### Electron affinity, ionisation energy and minimum direct gap of films with (100) faces

We run PBE0@PBE calculations in GPAW 26.7.0 on 8 films with (100) faces and collect their electron affinity, ionisation energy and minimum direct gap in the table below. The structures we start from come out of an earlier relaxation with r2SCAN, not with the method used here.

| crystal | crystal structure | film | electron affinity (eV) | ionisation energy (eV) | minimum direct gap (eV) |
|---|---|---|---|---|---|
| SiGeO4(100) | Cmmm | 9.2 Å | 4.2 | 9.58 | 5.41 |
| Al2BAsP2(100) | Imm2 | 5.5 Å | 4.6 | 6.16 | 1.81 |
| SiGe(100) | Ama2 | 5.9 Å, H-capped | 2.6 | 5.40 | 2.76 |
| BPS4(100) | I-4 | 7.9 Å | 2.8 | 6.50 | 3.86 |
| Ga2SeS(100) | Pmn2_1 | 9.3 Å | 3.5 | 6.00 | 2.97 |
| Li2CN2(100) | I4/mmm | 7.3 Å | 0.8 | 6.08 | 5.23 |
| B3Sb2As(100) | Imm2 | 7.2 Å | 3.9 | 5.63 | 1.89 |
| HfO2(100) | C2/m | 18.9 Å | 1.4 | 7.29 | 6.13 |

If we scan the minimum direct gap column, HfO2(100) comes out on top and Al2BAsP2(100) ends up at the bottom. If we compare any two crystals, the one with the higher ionisation energy most often has the larger minimum direct gap as well. One exception shows up with Al2BAsP2(100) and SiGe(100): Al2BAsP2(100) has the higher ionisation energy (6.16 eV against 5.40 eV), and still its minimum direct gap is smaller, 1.81 eV against 2.76 eV. Compare Ga2SeS(100) and Li2CN2(100). Their ionisation energy is nearly equal (6.00 eV and 6.08 eV), while their minimum direct gap is clearly apart (2.97 eV and 5.23 eV).